Table of mean nearest-neighbour distance and lattice parameter c for crystals of space group Imm2 that contain nitrogen

For 11 crystals of space group Imm2 that contain nitrogen, the mean nearest-neighbour distance and lattice parameter c were calculated with PBE+D3(BJ) using VASP, and the results are given below. The mean atomic mass is not a calculated result but follows from the formula.

| crystal | mean nearest-neighbour distance (Å) | mean atomic mass (u) | c (Å) |
|---|---|---|---|
| Ga4AsPN2 | 2.114 | 51.60 | 6.4041 |
| AlB3As2N2 | 1.767 | 29.66 | 4.9124 |
| B4AsPN2 | 1.706 | 22.14 | 5.1613 |
| In3B5N8 | 1.636 | 31.91 | 4.9063 |
| Sc3B5N8 | 1.607 | 18.81 | 4.7876 |
| InB7PN7 | 1.575 | 19.97 | 4.8429 |
| GaB7PN7 | 1.521 | 17.15 | 4.8298 |
| B4PN3 | 1.513 | 14.53 | 4.7260 |
| ScB7N8 | 1.497 | 14.54 | 4.6784 |
| ScAlB10N12 | 1.493 | 14.51 | 4.5710 |
| B3SbN4 | 1.480 | 26.28 | 6.1547 |

The largest lattice parameter c in the table belongs to Ga4AsPN2 (6.4041 Å), the smallest to ScAlB10N12 (4.5710 Å). In this table, lattice parameter c and mean atomic mass tend to rise together. Against this tendency, B4AsPN2 combines a larger lattice parameter c than In3B5N8 (5.1613 Å against 4.9063 Å) with a mean atomic mass that is lower (22.14 u against 31.91 u). Averaged over the 3 crystals that contain scandium, the lattice parameter c is 4.6790 Å, compared with 5.2422 Å for the rest.